### The density, minimum direct gap and formation energy of crystals of space group Amm2

The table below lists the density, minimum direct gap and formation energy of 10 crystals of space group Amm2, as calculated with PBE in GPAW. Note the difference in kind: the mean atomic mass comes from the formula, not from the calculations.

| crystal | density (g/cm³) | minimum direct gap (eV) | formation energy (eV/atom) | mean atomic mass (u) |
|---|---|---|---|---|
| Al4As3P | 3.298 | 1.5 | −0.516 | 45.5 |
| MgZn3S4 | 3.468 | 2.2 | −0.966 | 43.6 |
| MgHg3S4 | 6.021 | 0.2 | −0.490 | 94.3 |
| BaCaZr2O6 | 5.149 | 3.7 | −3.233 | 45.6 |
| CaSn2PbO6 | 6.922 | 2.3 | −1.724 | 58.1 |
| Ca2ZrTiO6 | 3.785 | 3.3 | −3.131 | 31.5 |
| Zr3HfO8 | 7.033 | 4.2 | −3.417 | 48.3 |
| Zr2TiPb3O9 | 7.747 | 2.9 | −2.406 | 66.4 |
| Ba2TiSnO6 | 6.340 | 2.4 | −2.620 | 53.7 |
| ScTaPb2O6 | 8.620 | 2.9 | −2.333 | 73.6 |

Looking down the column for density, we find the highest value for ScTaPb2O6 (8.620 g/cm³) and the lowest for Al4As3P (3.298 g/cm³). By and large, mean atomic mass and density rise together in this table, with a higher mean atomic mass usually meaning a higher density. Compare MgHg3S4 with Zr3HfO8. The mean atomic mass of MgHg3S4 is 94.3 u, that of Zr3HfO8 48.3 u, and yet the density of MgHg3S4 (6.021 g/cm³) is lower than that of Zr3HfO8 (7.033 g/cm³). Why is MgHg3S4 less dense than Zr3HfO8 when its atoms are heavier? Its atoms take up more room, 26.0 Å³ per atom compared with 11.4 Å³, and since density is mean atomic mass over volume per atom, that accounts for the difference. Whether all of these crystals can be made is not something calculations of this sort can settle. Some of them exist only on paper.